# Scandium-doped crystals: substitution energy and maximum gap near the Fermi level

Each row of the table is one of 11 scandium-doped crystals, and the columns give its substitution energy and maximum gap near the Fermi level. The numbers were calculated in VASP 6.6.1 with PBEsol.

| crystal | crystal structure | defect | substitution energy (eV) | max. gap near the Fermi level (eV) |
|---|---|---|---|---|
| AlAgS2 | P3m1 | Sc-doped, cell of 36 atoms | -1.838 | 1.68 |
| SrO2 | Cmcm | Sc-doped, cell of 48 atoms | -1.056 | 2.11 |
| CaIn2O4 | spinel | Sc-doped, cell of 28 atoms | -0.234 | 1.98 |
| Ti4Pt4SiGe3 | Amm2 | Sc-doped, cell of 24 atoms | 0.005 | 0.77 |
| GaAlN2 | P3m1 | Sc-doped, cell of 32 atoms | 0.041 | 2.67 |
| Sr2Ca2SiGe | Pmn2_1 | Sc-doped, cell of 24 atoms | 0.302 | 0.35 |
| La2O3 | Ia-3 | Sc-doped, cell of 40 atoms | 0.394 | 3.28 |
| ZrSe2 | – | Sc-doped, sheet, cell of 36 atoms | 0.590 | 0.74 |
| TiSi3C4 | P-4m2 | Sc-doped, cell of 32 atoms | 1.225 | 0.79 |
| BaSrTi2O6 | Cm | Sc-doped, cell of 30 atoms | 1.548 | 2.13 |
| ZrO2 | P4_2/nmc | Sc-doped, cell of 24 atoms | 2.725 | 3.89 |

Sorting by maximum gap near the Fermi level does not put the crystals in any recognisable order of substitution energy. The highest substitution energy here is that of Sc-doped ZrO2, 2.725 eV, and the lowest is that of Sc-doped AlAgS2, -1.838 eV. Each defect is neutral. Its energy is for atoms taken from or returned to the pure elements.